Crystals of the Cu3Au type and their minimum optical phonon frequency, maximum zone-centre phonon frequency without LO shift and volume per atom

The following table gives the minimum optical phonon frequency, maximum zone-centre phonon frequency without LO shift and volume per atom for 20 crystals of the Cu3Au type. Every entry is the result of a SevenNet-l3i5 calculation performed with SevenNet 0.13.0.

```json
[
  {"crystal": "FeCo3", "min. optical phonon at Γ (cm⁻¹)": 138, "max. phonon at Γ, no LO shift (cm⁻¹)": 272.3, "volume per atom (Å³)": 11.169},
  {"crystal": "ScIn3", "min. optical phonon at Γ (cm⁻¹)": 70, "max. phonon at Γ, no LO shift (cm⁻¹)": 133.3, "volume per atom (Å³)": 23.338},
  {"crystal": "Pd3Ru", "min. optical phonon at Γ (cm⁻¹)": 110, "max. phonon at Γ, no LO shift (cm⁻¹)": 196.0, "volume per atom (Å³)": 14.998},
  {"crystal": "SrSn3", "min. optical phonon at Γ (cm⁻¹)": -39, "max. phonon at Γ, no LO shift (cm⁻¹)": 125.6, "volume per atom (Å³)": 28.840},
  {"crystal": "Ti3Sn", "min. optical phonon at Γ (cm⁻¹)": 100, "max. phonon at Γ, no LO shift (cm⁻¹)": 186.7, "volume per atom (Å³)": 18.087},
  {"crystal": "Fe3Ge", "min. optical phonon at Γ (cm⁻¹)": 122, "max. phonon at Γ, no LO shift (cm⁻¹)": 197.4, "volume per atom (Å³)": 12.237},
  {"crystal": "Al3Co", "min. optical phonon at Γ (cm⁻¹)": 143, "max. phonon at Γ, no LO shift (cm⁻¹)": 417.3, "volume per atom (Å³)": 13.563},
  {"crystal": "YSn3", "min. optical phonon at Γ (cm⁻¹)": 40, "max. phonon at Γ, no LO shift (cm⁻¹)": 103.7, "volume per atom (Å³)": 26.380},
  {"crystal": "ZnCu3", "min. optical phonon at Γ (cm⁻¹)": 158, "max. phonon at Γ, no LO shift (cm⁻¹)": 240.0, "volume per atom (Å³)": 12.341},
  {"crystal": "MnAg3", "min. optical phonon at Γ (cm⁻¹)": 89, "max. phonon at Γ, no LO shift (cm⁻¹)": 154.4, "volume per atom (Å³)": 17.281},
  {"crystal": "Ru3Sb", "min. optical phonon at Γ (cm⁻¹)": 63, "max. phonon at Γ, no LO shift (cm⁻¹)": 190.0, "volume per atom (Å³)": 15.209},
  {"crystal": "VPd3", "min. optical phonon at Γ (cm⁻¹)": 59, "max. phonon at Γ, no LO shift (cm⁻¹)": 227.8, "volume per atom (Å³)": 14.902},
  {"crystal": "ZrCo3", "min. optical phonon at Γ (cm⁻¹)": 104, "max. phonon at Γ, no LO shift (cm⁻¹)": 235.2, "volume per atom (Å³)": 13.222},
  {"crystal": "ZnAu3", "min. optical phonon at Γ (cm⁻¹)": 47, "max. phonon at Γ, no LO shift (cm⁻¹)": 127.6, "volume per atom (Å³)": 17.235},
  {"crystal": "Fe3Si", "min. optical phonon at Γ (cm⁻¹)": 180, "max. phonon at Γ, no LO shift (cm⁻¹)": 330.2, "volume per atom (Å³)": 11.147},
  {"crystal": "MnPt3", "min. optical phonon at Γ (cm⁻¹)": 109, "max. phonon at Γ, no LO shift (cm⁻¹)": 196.7, "volume per atom (Å³)": 15.222},
  {"crystal": "HfCo3", "min. optical phonon at Γ (cm⁻¹)": 80, "max. phonon at Γ, no LO shift (cm⁻¹)": 215.5, "volume per atom (Å³)": 12.956},
  {"crystal": "Nb3Si", "min. optical phonon at Γ (cm⁻¹)": 128, "max. phonon at Γ, no LO shift (cm⁻¹)": 234.4, "volume per atom (Å³)": 17.037},
  {"crystal": "Ir3Si", "min. optical phonon at Γ (cm⁻¹)": -109, "max. phonon at Γ, no LO shift (cm⁻¹)": 172.2, "volume per atom (Å³)": 14.017},
  {"crystal": "ScGa3", "min. optical phonon at Γ (cm⁻¹)": 102, "max. phonon at Γ, no LO shift (cm⁻¹)": 197.7, "volume per atom (Å³)": 17.531}
]
```

The largest volume per atom in the table belongs to SrSn3 and the smallest to Fe3Si. On the whole, crystals with a larger volume per atom have a lower maximum zone-centre phonon frequency without LO shift, although there are exceptions. I note an exception in ScGa3 and Ir3Si. Although ScGa3 has a larger volume per atom (17.531 Å³) than Ir3Si (14.017 Å³), its maximum zone-centre phonon frequency without LO shift of 197.7 cm⁻¹ is higher than the 172.2 cm⁻¹ found for Ir3Si. I have separated the 3 crystals that contain tin from the rest. Their mean volume per atom is 24.436 Å³, against 14.906 Å³ for the others.

Readers of the table should take each negative phonon frequency as an imaginary frequency. A structure with one of these is not stable in the form shown.